**Volume per atom, band gap and density of crystals of space group Cmmm that contain fluorine**

This table lists the volume per atom, band gap and density of 10 crystals of space group Cmmm that contain fluorine, which I calculated with PBEsol in VASP 6.6.1. Keep in mind that PBEsol band gaps tend to be smaller than the measured gaps.

```json
[
  {"crystal": "MnFeF4", "volume per atom (Å³)": 12.35, "band gap (eV)": 0.0, "density (g/cm³)": 4.185},
  {"crystal": "AgBiF4", "volume per atom (Å³)": 17.92, "band gap (eV)": 1.4, "density (g/cm³)": 6.067},
  {"crystal": "AgSbF4", "volume per atom (Å³)": 17.20, "band gap (eV)": 1.3, "density (g/cm³)": 4.918},
  {"crystal": "AgPF4", "volume per atom (Å³)": 14.66, "band gap (eV)": 1.1, "density (g/cm³)": 4.056},
  {"crystal": "NaCrF4", "volume per atom (Å³)": 12.72, "band gap (eV)": 1.2, "density (g/cm³)": 3.286},
  {"crystal": "Li2AgF6", "volume per atom (Å³)": 11.16, "band gap (eV)": 0.0, "density (g/cm³)": 3.897},
  {"crystal": "CaHgF4", "volume per atom (Å³)": 16.28, "band gap (eV)": 2.5, "density (g/cm³)": 5.385},
  {"crystal": "AgAsF4", "volume per atom (Å³)": 15.63, "band gap (eV)": 1.3, "density (g/cm³)": 4.581},
  {"crystal": "MgPdF4", "volume per atom (Å³)": 12.32, "band gap (eV)": 0.0, "density (g/cm³)": 4.644},
  {"crystal": "ZnCuF4", "volume per atom (Å³)": 11.40, "band gap (eV)": 0.0, "density (g/cm³)": 4.974}
]
```

Crystals with a larger volume per atom mostly have a larger band gap as well. This does not hold for AgBiF4 and CaHgF4: AgBiF4 has the larger volume per atom of the two, 17.92 Å³ against 16.28 Å³, and still the smaller band gap, 1.4 eV against 2.5 eV.